MACE-MPA-0 calculations in MACE give the elastic constant C11 and Young's modulus of the 10 crystals of space group F-43m listed here.

| crystal | C11 (GPa) | Young's modulus (GPa) |
|---|---|---|
| NbCo4Mo | 301.0 | 185.28 |
| Al4CoCuO8 | 238.4 | 201.54 |
| Mg4ZrSnO8 | 188.6 | 156.66 |
| KLiTi4O8 | 153.9 | 73.43 |
| MgCr4O8 | 152.8 | 107.90 |
| FeMo4Se8 | 138.0 | 100.88 |
| LuZnAlPd | 120.4 | 39.59 |
| Al4FeHgS8 | 108.2 | 87.99 |
| LiAgPtSn | 92.8 | 49.89 |
| Li2InCu | 62.8 | 67.06 |

- Of all entries, Al4CoCuO8 has the highest Young's modulus (201.54 GPa) and LuZnAlPd the lowest (39.59 GPa).
- As a rule, where the elastic constant C11 is higher, the Young's modulus is higher too.
- Against this tendency, KLiTi4O8 has a higher elastic constant C11 than FeMo4Se8 (153.9 GPa against 138.0 GPa) and yet a lower Young's modulus (73.43 GPa against 100.88 GPa).